### Calculated band gap, density and lattice parameter a of crystals of space group P3m1 that contain phosphorus

The table below lists the band gap, density and lattice parameter a of 10 crystals of space group P3m1 that contain phosphorus, which I calculated with AM05 in Quantum ESPRESSO 7.5.

\begin{tabular}{lrrr}
\hline
crystal & band gap (eV) & density (g/cm³) & a (Å) \\
\hline
Ca2PI & 2.00 & 3.1 & 4.318 \\
In3As2P & 0.00 & 5.3 & 4.264 \\
Al4As3P & 1.60 & 3.4 & 3.977 \\
Al2InP3 & 1.25 & 3.3 & 3.972 \\
GaAlP2 & 1.51 & 3.2 & 3.851 \\
In2PN & 0.00 & 5.7 & 3.823 \\
GaInBP3 & 0.19 & 4.2 & 3.734 \\
Ga2PN & 0.00 & 4.9 & 3.507 \\
Al2PN & 0.00 & 2.7 & 3.462 \\
InBPN & 0.00 & 5.2 & 3.334 \\
\hline
\end{tabular}

Of the crystals in the table, Ca2PI has the largest lattice parameter a (4.318 Å) and InBPN the smallest (3.334 Å). The lattice parameter a and the band gap mostly rise together in this table: a larger lattice parameter a usually goes with a larger band gap. The tendency does not hold for In3As2P and GaAlP2. The lattice parameter a of In3As2P is larger (4.264 Å, against 3.851 Å for GaAlP2). Its band gap is smaller (0.00 eV, against 1.51 eV). The mean lattice parameter a is 3.532 Å among the 4 crystals that contain nitrogen and 4.019 Å among the others.